Calculations with PBEsol in Quantum ESPRESSO 7.5 provided the volume per atom, formation energy and maximum atomic spin moment of the 12 crystals that contain iron in the table.

<table>
<tr><th>crystal</th><th>structure</th><th>volume per atom (Å³)</th><th>formation energy (eV/atom)</th><th>max. spin moment of an atom (μB)</th></tr>
<tr><td>FeNiMo</td><td>P3m1</td><td>12.478</td><td>0.22</td><td>2.4</td></tr>
<tr><td>MnFe3</td><td>P4/mmm</td><td>10.788</td><td>0.05</td><td>2.4</td></tr>
<tr><td>Fe2Ni</td><td>Cmme</td><td>10.839</td><td>0.02</td><td>2.5</td></tr>
<tr><td>FeCoPd</td><td>Pmm2</td><td>12.339</td><td>0.00</td><td>2.9</td></tr>
<tr><td>MnFeNiPt</td><td>Cmmm</td><td>12.427</td><td>0.00</td><td>3.0</td></tr>
<tr><td>Y6FeCu3</td><td>P-6</td><td>22.647</td><td>-0.03</td><td>1.7</td></tr>
<tr><td>Fe2Ni3Pt3</td><td>P4mm</td><td>12.572</td><td>-0.14</td><td>3.1</td></tr>
<tr><td>Ti2MnFe</td><td>P4/mmm</td><td>12.561</td><td>-0.38</td><td>0.6</td></tr>
<tr><td>La4Mn3FeSi4</td><td>Pmm2</td><td>19.685</td><td>-0.54</td><td>1.9</td></tr>
<tr><td>Li2MnFeO4</td><td>P2</td><td>8.719</td><td>-1.76</td><td>3.4</td></tr>
<tr><td>TiFeO3</td><td>R-3</td><td>10.107</td><td>-2.30</td><td>3.4</td></tr>
<tr><td>SrLa2FeO6</td><td>R-3</td><td>13.591</td><td>-2.68</td><td>1.6</td></tr>
</table>

- In general, the volume per atom is smaller where the maximum atomic spin moment is larger.
- Although the maximum atomic spin moment of Fe2Ni3Pt3 (3.1 μB) is larger than that of MnFe3 (2.4 μB), the volume per atom of Fe2Ni3Pt3 (12.572 Å³) is larger than that of MnFe3 (10.788 Å³).
- Likewise, the maximum atomic spin moment of La4Mn3FeSi4 (1.9 μB) is larger than that of Ti2MnFe (0.6 μB), while the volume per atom of La4Mn3FeSi4 (19.685 Å³) is larger than that of Ti2MnFe (12.561 Å³).

The calculations give no information on the synthesizability of all of these crystals. Several exist only as computed structures.